Calculated minimum optical phonon frequency and density, crystals that contain lead

For 7 crystals that contain lead I ran BLYP calculations in SIESTA. The table gives the resulting minimum optical phonon frequency and density.

| crystal | structure | min. optical phonon at Γ (cm⁻¹) | density (g/cm³) |
|---|---|---|---|
| TaPb2BiO6 | P4/mmm | −275.6 | 9.078 |
| PbTiO3 | cubic perovskite | −212.1 | 7.793 |
| PbZrO3 | cubic perovskite | −115.0 | 7.556 |
| MgNb2Pb3O9 | P-3m1 | −96.7 | 7.733 |
| ZnPbSeS | R3m | 37.4 | 5.640 |
| Na2Li4HgPb | P4/mmm | 42.4 | 4.675 |
| Sc3PbB | Pm-3m | 101.1 | 5.498 |

Where the minimum optical phonon frequency is higher, the density is mostly lower. MgNb2Pb3O9 and PbZrO3 go against this. MgNb2Pb3O9 has the higher minimum optical phonon frequency (−96.7 cm⁻¹ against −115.0 cm⁻¹), yet its density is higher: 7.733 g/cm³ against 7.556 g/cm³. The density is highest for TaPb2BiO6, with 9.078 g/cm³, and lowest for Na2Li4HgPb, with 4.675 g/cm³. 4 crystals contain oxygen. Their density averages 8.040 g/cm³, against 5.271 g/cm³ for the remaining ones.

I report imaginary phonon frequencies as negative numbers here. Any such entry shows that the structure is not stable as given.